The following table gives calculated values for 11 films with (001) faces that contain nickel: the mean nearest-neighbour distance and surface energy, obtained with EAM in LAMMPS.

| crystal | crystal structure | film | mean nearest-neighbour distance (Å) | surface energy (J/m²) |
|---|---|---|---|---|
| AlNi(001) | P2_13 | 9.3 Å | 2.4000 | 1.820 |
| Al2CoNi(001) | P2_1 | 4.6 Å | 2.4010 | 2.567 |
| Fe3Ni2(001) | C2/m | 5.5 Å | 2.4363 | 1.967 |
| FeNi2(001) | P2/m | 6.0 Å | 2.4410 | 1.722 |
| FeCo4Ni4(001) | I4/mmm | 6.9 Å | 2.4854 | 1.943 |
| Ni(001) | fcc | 15.6 Å | 2.4870 | 1.570 |
| Ni2Cu3(001) | C2/m | 15.9 Å | 2.4927 | 2.843 |
| Ni3CuPt2(001) | P2/m | 12.5 Å | 2.5116 | 2.569 |
| TaNi2(001) | I4/mmm | 11.7 Å | 2.5404 | 1.686 |
| NiAu(001) | C2/m | 17.1 Å | 2.5854 | 1.327 |
| ZrNi(001) | Cmcm | 8.1 Å | 2.6236 | 2.030 |

No crystal in the table has a mean nearest-neighbour distance above that of ZrNi(001), which is 2.6236 Å, and none has one below that of AlNi(001), which is 2.4000 Å. No clear connection between the surface energy and the mean nearest-neighbour distance can be read from this table.